For 15 crystals that contain indium, we worked out the Young's modulus, volume per atom and formation energy. The method was SevenNet-l3i5+D3(BJ), and the program was SevenNet. The table shows the values.

| crystal | structure | Young's modulus (GPa) | volume per atom (Å³) | formation energy (eV/atom) |
|---|---|---|---|---|
| In6Te3Se2S | Cm | 27.4 | 29.15 | -0.3823 |
| Al2GaIn3Se4S2 | Cm | 30.8 | 25.97 | -0.5837 |
| InCdAgSe3 | Cc | 31.2 | 28.13 | -0.4158 |
| Al5Ga2InSb4As4 | P1 | 40.6 | 26.86 | -0.0440 |
| InBi2SbTe4S2 | Pm | 42.5 | 28.95 | -0.3316 |
| In4SbAs2P | Amm2 | 51.2 | 29.33 | -0.1293 |
| Al4In4Sb4AsP3 | R3m | 61.6 | 27.84 | -0.1801 |
| Ga3In4As7 | R3m | 64.3 | 26.14 | -0.2112 |
| AlGa10InAs2P10 | P1 | 68.8 | 21.29 | -0.2297 |
| ScGaInN3 | Pc | 141.0 | 13.80 | -0.7448 |
| AlInCu2O4 | Imm2 | 141.6 | 11.88 | -1.5655 |
| AlInCu2O4 | P2/m | 142.7 | 11.86 | -1.5613 |
| GaIn4BN6 | P3 | 162.3 | 13.02 | -0.1363 |
| Al2GaInN4 | P-42m | 225.2 | 11.84 | -0.8729 |
| YAl2InO6 | Imm2 | 249.3 | 10.16 | -2.8411 |

The Young's modulus and the volume per atom tend to move in opposite directions. A crystal with a higher Young's modulus usually has a smaller volume per atom. An exception is In4SbAs2P. Its Young's modulus is higher than that of Al2GaIn3Se4S2, at 51.2 GPa against 30.8 GPa. Its volume per atom is larger, though, at 29.33 Å³ against 25.97 Å³. 3 crystals in the table contain oxygen. Their mean Young's modulus is 177.9 GPa. The other crystals have a mean Young's modulus of 78.9 GPa. The Young's modulus is highest for YAl2InO6, at 249.3 GPa. It is lowest for In6Te3Se2S, at 27.4 GPa.